### Distance to the site's neighbours, change in volume per atom, gap between filled and empty levels and maximum atomic spin moment for a set of oxygen-doped crystals

Calculations with PBEsol in VASP gave the distance to the site's neighbours, change in volume per atom, gap between filled and empty levels and maximum atomic spin moment of 10 oxygen-doped crystals, which are listed here.

| crystal | crystal structure | defect | mean distance to neighbours (Å) | change in volume (%) | gap between filled and empty levels (eV) | max. spin moment of an atom (μB) |
|---|---|---|---|---|---|---|
| BP | zinc blende | O-doped, cell of 54 atoms | 1.888 | -1.03 | 0.00 | 0.24 |
| Mg2SiGeN4 | Pc | O-doped, cell of 32 atoms | 2.003 | 1.17 | 0.00 | 0.26 |
| Si2SnN4 | Cc | O-doped, cell of 28 atoms | 1.721 | 0.46 | 0.00 | 0.26 |
| B3PN2 | Cm | O-doped, cell of 36 atoms | 1.764 | 1.21 | 0.37 | 0.31 |
| B6PN5 | R3 | O-doped, cell of 48 atoms | 1.695 | 1.13 | 0.68 | 0.37 |
| Cs2BrCl | P4/mmm | O-doped, cell of 32 atoms | 3.463 | 0.68 | 0.93 | 0.67 |
| AlF3 | R-3c | O-doped, cell of 32 atoms | 1.847 | 0.06 | 0.68 | 0.71 |
| SrF2 | Pnma | O-doped, cell of 24 atoms | 2.665 | 0.35 | 0.74 | 0.71 |
| MgF2 | P4_2/mnm | O-doped, −1% biaxial strain in the (001) plane, cell of 24 atoms | 2.018 | 0.34 | 1.23 | 0.71 |
| K2BrCl | R-3m | O-doped, cell of 28 atoms | 2.973 | -2.18 | 0.62 | 0.73 |

Of the crystals listed, O-doped K2BrCl has the largest maximum atomic spin moment (0.73 μB) and O-doped BP the smallest maximum atomic spin moment (0.24 μB). The gap between filled and empty levels and the maximum atomic spin moment generally rise together across the table. The tendency does not hold for O-doped Cs2BrCl and O-doped K2BrCl. The gap between filled and empty levels of O-doped Cs2BrCl is larger, 0.93 eV against 0.62 eV, but its maximum atomic spin moment, 0.67 μB, is smaller than that of O-doped K2BrCl, 0.73 μB. Averaged over the 4 crystals that contain nitrogen, the maximum atomic spin moment is 0.30 μB, against 0.63 μB for the rest.